This table gives the lattice parameter a and density of 9 crystals of space group R-3m that contain tellurium. The values come from vdW-DF-C09 calculations run in SIESTA 5.4.2. The mean atomic mass was taken from the formula, not from the calculations.

| crystal | a (Å) | mean atomic mass (u) | density (g/cm³) |
|---|---|---|---|
| Bi2Te3 | 4.42 | 160.2 | 7.7 |
| Sb10Te3 | 4.36 | 123.1 | 6.5 |
| GeBi2Te4 | 4.35 | 143.0 | 7.4 |
| Sb2Te3 | 4.33 | 125.3 | 6.4 |
| In2Te3 | 4.31 | 122.5 | 6.6 |
| Sb2Te2Se | 4.24 | 115.5 | 6.2 |
| Ga2Te3 | 4.11 | 104.4 | 6.5 |
| MgZnTe2 | 4.09 | 86.2 | 5.8 |
| ZrTe2 | 3.92 | 115.5 | 6.4 |

Crystals with a higher mean atomic mass mostly have a larger lattice parameter a as well. This is a tendency, and exceptions occur. ZrTe2 and Ga2Te3 form an exception. The mean atomic mass of ZrTe2 is 115.5 u, against 104.4 u for Ga2Te3. The lattice parameter a of ZrTe2 is 3.92 Å, which is smaller than the 4.11 Å of Ga2Te3. The largest value of the lattice parameter a is 4.42 Å, for Bi2Te3. The smallest is 3.92 Å, for ZrTe2.